The table below gives work function, band gap and surface energy for 9 films with (11-20) faces, calculated with PBEsol using VASP 6.6.1.

```json
[
  {"crystal": "InAgSn(11-20)", "crystal structure": "P3m1", "film": "5.0 Å", "work function (eV)": 4.194, "band gap (eV)": 0.000, "surface energy (J/m²)": 0.6},
  {"crystal": "Zr2AuIrSn2(11-20)", "crystal structure": "R3m", "film": "11.3 Å", "work function (eV)": 4.290, "band gap (eV)": 0.000, "surface energy (J/m²)": 1.9},
  {"crystal": "CoCu2Ag(11-20)", "crystal structure": "P-6m2", "film": "7.8 Å", "work function (eV)": 4.406, "band gap (eV)": 0.000, "surface energy (J/m²)": 1.5},
  {"crystal": "Sn2PbSe3(11-20)", "crystal structure": "P-3m1", "film": "6.4 Å", "work function (eV)": 4.140, "band gap (eV)": 0.000, "surface energy (J/m²)": 0.5},
  {"crystal": "LiMoC2(11-20)", "crystal structure": "R-3m", "film": "6.1 Å", "work function (eV)": 4.613, "band gap (eV)": 0.000, "surface energy (J/m²)": 1.2},
  {"crystal": "Nb2CN(11-20)", "crystal structure": "P3m1", "film": "6.5 Å", "work function (eV)": 3.822, "band gap (eV)": 0.000, "surface energy (J/m²)": 1.7},
  {"crystal": "ZrVWC2(11-20)", "crystal structure": "R3m", "film": "7.7 Å", "work function (eV)": 3.558, "band gap (eV)": 0.000, "surface energy (J/m²)": 3.1},
  {"crystal": "CuPt(11-20)", "crystal structure": "R-3m", "film": "5.4 Å", "work function (eV)": 5.173, "band gap (eV)": 0.000, "surface energy (J/m²)": 2.2},
  {"crystal": "TiRh(11-20)", "crystal structure": "WC type", "film": "8.6 Å", "work function (eV)": 3.961, "band gap (eV)": 0.000, "surface energy (J/m²)": 2.0}
]
```

The highest surface energy here is that of ZrVWC2(11-20), 3.1 J/m², and the lowest is that of Sn2PbSe3(11-20), 0.5 J/m². In this table the work function and the surface energy show no clear relation. Averaging the surface energy over the 3 crystals that contain tin gives 1.0 J/m². The same average over the other crystals gives 1.9 J/m².